Crystals of space group C2 that contain nitrogen compared by mean nearest-neighbour distance and formation energy

The table lists the mean nearest-neighbour distance and formation energy of 14 crystals of space group C2 that contain nitrogen, calculated with PET-OMAD-S in UPET. The mean atomic mass is not a result of the calculations. It follows directly from the chemical formula.

| crystal | mean nearest-neighbour distance (Å) | formation energy (eV/atom) | mean atomic mass (u) |
|---|---|---|---|
| NaLi3H8N4 | 1.310 | -0.52 | 6.7 |
| ScAlN2 | 2.069 | -1.64 | 25.0 |
| Sc6GaInN8 | 2.197 | -1.54 | 35.4 |
| ScGaN2 | 2.126 | -1.09 | 35.7 |
| YScN2 | 2.273 | -1.93 | 40.5 |
| Si2GeSn3N8 | 1.811 | -0.29 | 42.6 |
| Al2Ga4AsP2N3 | 2.067 | -0.48 | 42.6 |
| ScInN2 | 2.241 | -0.92 | 46.9 |
| Ta2Zn3CdN6 | 1.991 | -0.43 | 62.9 |
| Zr2HfCN2 | 2.266 | -1.69 | 66.8 |
| Hf3Ti3Mo2N4 | 2.069 | -1.18 | 77.2 |
| Ta3Nb3P4N2 | 2.384 | -0.90 | 81.1 |
| ZrHf2CN2 | 2.255 | -1.70 | 81.4 |
| Ta2Nb2AsN3 | 2.254 | -0.78 | 83.1 |

Crystals with a larger mean nearest-neighbour distance mostly have a lower formation energy. The trend is broken by Ta3Nb3P4N2 and ScAlN2. With 2.384 Å, Ta3Nb3P4N2 has a larger mean nearest-neighbour distance than ScAlN2 with 2.069 Å, but the formation energy of Ta3Nb3P4N2 (-0.90 eV/atom) is higher than that of ScAlN2 (-1.64 eV/atom).

Ta2Nb2AsN3 and Hf3Ti3Mo2N4 form another exception. Although Ta2Nb2AsN3 has a larger mean nearest-neighbour distance than Hf3Ti3Mo2N4 (2.254 Å and 2.069 Å), the formation energy of Ta2Nb2AsN3 (-0.78 eV/atom) is higher than that of Hf3Ti3Mo2N4 (-1.18 eV/atom). The highest formation energy in the table is that of Si2GeSn3N8, -0.29 eV/atom, and the lowest is that of YScN2, -1.93 eV/atom.